Calculated values of minimum direct gap, electron affinity and ionisation energy across films with (11-20) faces

The table below lists the minimum direct gap, electron affinity and ionisation energy of 11 films with (11-20) faces, calculated with PBE in GPAW.

| crystal | crystal structure | film | minimum direct gap (eV) | electron affinity (eV) | ionisation energy (eV) |
|---|---|---|---|---|---|
| K2Pb2SbP(11-20) | P3m1 | 4.4 Å | 0.938 | 2.737 | 3.542 |
| SiGe(11-20) | P-3m1 | 5.9 Å, H-capped | 2.207 | 3.152 | 5.082 |
| Mg2Zn8Te5S5(11-20) | – | 8 Å, Te at the surface | 2.279 | 3.317 | 5.596 |
| Si3Sn(11-20) | R3m | 6.1 Å, H-capped | 1.467 | 3.376 | 4.844 |
| GaInP2(11-20) | R3m | 4.1 Å | 2.131 | 3.485 | 5.465 |
| GeSn(11-20) | R-3m | 4.4 Å, H-capped | 1.618 | 3.615 | 4.991 |
| Ge5Sn(11-20) | P3m1 | 6.3 Å, H-capped | 1.292 | 3.708 | 4.670 |
| ZnCdTeSe(11-20) | P3m1 | 6.5 Å | 1.765 | 3.866 | 5.631 |
| Ge2Sn(11-20) | P3m1 | 8.6 Å, H-capped | 0.651 | 3.886 | 4.533 |
| CdZnS2(11-20) | P3m1 | 6.0 Å | 2.237 | 3.916 | 6.153 |
| GaAlSb2(11-20) | R3m | 11.0 Å | 0.628 | 4.073 | 4.680 |

In terms of minimum direct gap, the extremes are Mg2Zn8Te5S5(11-20) (2.279 eV) and GaAlSb2(11-20) (0.628 eV). Crystals with a larger minimum direct gap generally have a higher ionisation energy as well, although the trend is not without exceptions.

The tendency does not hold for K2Pb2SbP(11-20) and GaAlSb2(11-20). The minimum direct gap is 0.938 eV for K2Pb2SbP(11-20) and 0.628 eV for GaAlSb2(11-20), while the ionisation energy is 3.542 eV and 4.680 eV respectively, so the ionisation energy of K2Pb2SbP(11-20) is lower. A second departure from the trend is found for SiGe(11-20) and ZnCdTeSe(11-20). Although the minimum direct gap of SiGe(11-20) is larger (2.207 eV compared with 1.765 eV), its ionisation energy is lower, at 5.082 eV against 5.631 eV for ZnCdTeSe(11-20). The 3 crystals that contain zinc have a mean minimum direct gap of 2.094 eV, compared with 1.367 eV for the rest. For SiGe(11-20), the minimum direct gap is 2.207 eV and the ionisation energy 5.082 eV. For CdZnS2(11-20), the figures are 2.237 eV and 6.153 eV, so a similar minimum direct gap comes with a clearly different ionisation energy.